Films with (100) faces that contain oxygen: electron affinity, band gap and surface energy

The electron affinity, band gap and surface energy of 9 films with (100) faces that contain oxygen are shown below. They were computed with GPAW at the r2SCAN level.

```json
[
  {"crystal": "In2O3(100)", "crystal structure": "C2/m", "film": "11.6 Å", "electron affinity (eV)": 5.30, "band gap (eV)": 1.2, "surface energy (J/m²)": 1.0},
  {"crystal": "YClO(100)", "crystal structure": "P4/nmm", "film": "3.9 Å", "electron affinity (eV)": 1.86, "band gap (eV)": 5.7, "surface energy (J/m²)": 0.4},
  {"crystal": "NbVBi2O8(100)", "crystal structure": "I-4m2", "film": "11.1 Å", "electron affinity (eV)": 4.64, "band gap (eV)": 2.8, "surface energy (J/m²)": 0.4},
  {"crystal": "YOF(100)", "crystal structure": "P4/nmm", "film": "9.5 Å", "electron affinity (eV)": 0.88, "band gap (eV)": 4.2, "surface energy (J/m²)": 1.2},
  {"crystal": "TiGeO4(100)", "crystal structure": "I-4m2", "film": "5.6 Å", "electron affinity (eV)": 4.37, "band gap (eV)": 2.6, "surface energy (J/m²)": 0.9},
  {"crystal": "GeSnO4(100)", "crystal structure": "I-4m2", "film": "3.9 Å", "electron affinity (eV)": 5.10, "band gap (eV)": 2.9, "surface energy (J/m²)": 0.9},
  {"crystal": "NaSbO3(100)", "crystal structure": "Pnma", "film": "5.5 Å", "electron affinity (eV)": 4.47, "band gap (eV)": 1.9, "surface energy (J/m²)": 1.2},
  {"crystal": "Zn2AgBO4(100)", "crystal structure": "I-42m", "film": "11.8 Å", "electron affinity (eV)": 5.57, "band gap (eV)": 1.1, "surface energy (J/m²)": 1.5},
  {"crystal": "SnO2(100)", "crystal structure": "rutile", "film": "7.3 Å", "electron affinity (eV)": 6.16, "band gap (eV)": 2.2, "surface energy (J/m²)": 1.5}
]
```

The table shows a tendency. The larger the band gap, the smaller the electron affinity, in most cases. GeSnO4(100) goes against this tendency when set beside TiGeO4(100). Its band gap is larger (2.9 eV against 2.6 eV). Its electron affinity is larger (5.10 eV against 4.37 eV). Among these crystals, the band gap is largest for YClO(100) and smallest for Zn2AgBO4(100). The values are 5.7 eV and 1.1 eV.